### Calculated formation energy and minimum direct gap of crystals that contain tin

The following table holds calculated formation energy and minimum direct gap for 16 crystals that contain tin. We run all calculations with PBE in Quantum ESPRESSO. Keep in mind that the calculations do not tell us which of these crystals can be made. Some of them exist only on paper.

| crystal | structure | formation energy (eV/atom) | minimum direct gap (eV) |
|---|---|---|---|
| Ba2SnPbO6 | C2/m | -1.8943 | 0.358 |
| KLuSn2O6 | Amm2 | -1.9646 | 1.818 |
| Hf2TiSnO8 | P-42m | -2.8638 | 3.249 |
| Si6GeSn | Cm | 0.0851 | 0.642 |
| KLiSnN2 | P-4m2 | -0.0401 | 0.657 |
| Si7Ge4Sn3 | Cm | 0.0897 | 0.363 |
| Ti2Sn3O10 | P-42_1m | -2.1282 | 1.495 |
| Sn3N4 | Fd-3m | 0.2324 | 0.237 |
| SnO2 | I4/m | -1.5512 | 1.872 |
| KSn2Br5 | I4/mcm | -1.1297 | 2.583 |
| BaHf2SnO6 | Amm2 | -2.8880 | 3.504 |
| LaTaSn2O6 | C2/m | -2.2733 | 2.074 |
| HfSnO4 | I4_1/a | -2.4414 | 2.948 |
| SnPb4SeS4 | R3m | -0.5264 | 0.269 |
| Ba3Ti2SnO9 | Pmm2 | -2.7808 | 2.488 |
| ZnCdSnO4 | Pmma | -1.3856 | 0.502 |

The table shows a tendency for formation energy to fall where minimum direct gap rises. The tendency does not hold for KSn2Br5 and Ti2Sn3O10. With 2.583 eV against 1.495 eV, KSn2Br5 has the larger minimum direct gap, yet its formation energy (-1.1297 eV/atom) is higher than that of Ti2Sn3O10 (-2.1282 eV/atom). The formation energy ranges from -2.8880 eV/atom for BaHf2SnO6 to 0.2324 eV/atom for Sn3N4. A nearly equal minimum direct gap (0.358 eV for Ba2SnPbO6, 0.363 eV for Si7Ge4Sn3) does not bring a similar formation energy here, since the values are -1.8943 eV/atom and 0.0897 eV/atom. A mean formation energy of -2.2171 eV/atom holds for the 10 crystals that contain oxygen, against -0.2148 eV/atom for the remaining ones.